### A table of mean nearest-neighbour distance and band gap for crystals that contain gallium

Here we look at 18 crystals that contain gallium. Their mean nearest-neighbour distance and band gap, as listed below, are results of calculations with PBE+D3, performed in SIESTA. We should point out that the mean atomic mass is simply obtained from the formula and was not calculated.

\begin{tabular}{lrrr}
\hline
crystal & mean atomic mass (u) & mean nearest-neighbour distance (Å) & band gap (eV) \\
\hline
GaIn2Sb3 (Cm) & 110.77 & 2.7564 & 0.000 \\
GaInSb2 (P-4m2) & 107.02 & 2.7458 & 0.000 \\
GaInSb2 (Ima2) & 107.02 & 2.7367 & 0.000 \\
AlGaInSb3 (Cm) & 96.13 & 2.7134 & 0.000 \\
GaAgTe2 (I-42d) & 108.20 & 2.6951 & 0.327 \\
ZnGa2Te4 (Aem2) & 102.18 & 2.6495 & 0.897 \\
CsRbGa2S4 (C2) & 60.76 & 2.6343 & 3.037 \\
Ga2SbAs (P-4m2) & 84.03 & 2.5649 & 0.000 \\
GaIn2As3 (Cm) & 87.35 & 2.5620 & 0.000 \\
Ga2TeSe (R3m) & 86.50 & 2.5335 & 0.396 \\
AlGa3SbAs3 (Pmm2) & 72.83 & 2.5101 & 0.232 \\
AlGa5As6 (Cm) & 68.76 & 2.4835 & 0.453 \\
AlGaSbP (P3m1) & 62.36 & 2.4701 & 0.261 \\
GaInP2 (Cm) & 61.62 & 2.4320 & 0.989 \\
Ga2AsP (P-4m2) & 61.34 & 2.4185 & 0.967 \\
LaGaO3 (R-3c) & 51.33 & 2.0825 & 3.335 \\
Ga3AlN4 (P3m1) & 36.52 & 1.9376 & 2.260 \\
AlGaO3 (R3c) & 28.94 & 1.8964 & 3.569 \\
\hline
\end{tabular}

There is a general tendency for the band gap to be smaller where the mean atomic mass is higher. Not every crystal fits this picture. For GaAgTe2 the mean atomic mass is 108.20 u, which is higher than the 84.03 u of Ga2SbAs, but for Ga2SbAs the band gap is 0.000 eV, and that of GaAgTe2, 0.327 eV, is larger. Although CsRbGa2S4 and GaInP2 have almost equal mean atomic mass, 60.76 u and 61.62 u, their values of band gap are clearly different, 3.037 eV and 0.989 eV. The 7 crystals that contain antimony have a mean band gap of 0.070 eV, while the others have a mean of 1.475 eV.

Band gaps calculated with PBE+D3 are usually smaller than measured ones.